Collected here are the surface energy and mean nearest-neighbour distance of 17 films with (100) faces, as obtained from PET-OMat-S calculations in UPET 0.3.1.

```
crystal           crystal structure    film  surface energy (J/m²)  mean nearest-neighbour distance (Å)
GaSb(100)                     I-4m2  16.3 Å                  0.226                               2.8759
SiGeN2O(100)                   P2_1   9.7 Å                  1.667                               1.6910
Al2GaIn2Sb5(100)               Imm2   6.8 Å                  0.442                               2.7250
RuAs2(100)                     Pnnm  13.7 Å                  1.797                               2.4321
InCd2CuS4(100)                I-42m   8.5 Å                  0.803                               2.4123
LuZrSb(100)                  I4/mmm   8.5 Å                  1.189                               3.0272
TaNbN2(100)                    Imm2   7.3 Å                  2.708                               2.1494
AlGa4AsP4(100)                 Imm2   5.8 Å                  0.768                               2.3770
TiTaSi2Ge2(100)                  C2   6.4 Å                  1.669                               2.5805
LiNiO2(100)                    C2/m   9.5 Å                  1.200                               1.9169
CaN2(100)                    I4/mmm   8.9 Å                  0.549                               1.6096
TaW2Mo2(100)                   C2/m  19.4 Å                  3.417                               2.6914
InNiAg(100)                    I4mm   4.7 Å                  1.074                               2.6379
TiAu3(100)                   I4/mmm   6.4 Å                  1.266                               2.8007
FeCoNi(100)                    C2/m  18.1 Å                  1.988                               2.4721
ZnSiN2(100)                  Pna2_1  13.1 Å                  1.857                               1.7856
Ni2RuSi6(100)                I4/mmm   5.8 Å                  1.328                               2.3322
```

Judging from these values, surface energy and mean nearest-neighbour distance are not related in any evident manner. Averaged over the 3 crystals that contain tantalum, the surface energy is 2.598 J/m². For the remaining crystals the mean is 1.154 J/m². With 3.417 J/m², TaW2Mo2(100) shows the highest surface energy of the set, whereas GaSb(100), at 0.226 J/m², shows the lowest surface energy. SiGeN2O(100) and TiTaSi2Ge2(100) have nearly the same surface energy, 1.667 J/m² and 1.669 J/m², but clearly different mean nearest-neighbour distance, 1.6910 Å and 2.5805 Å.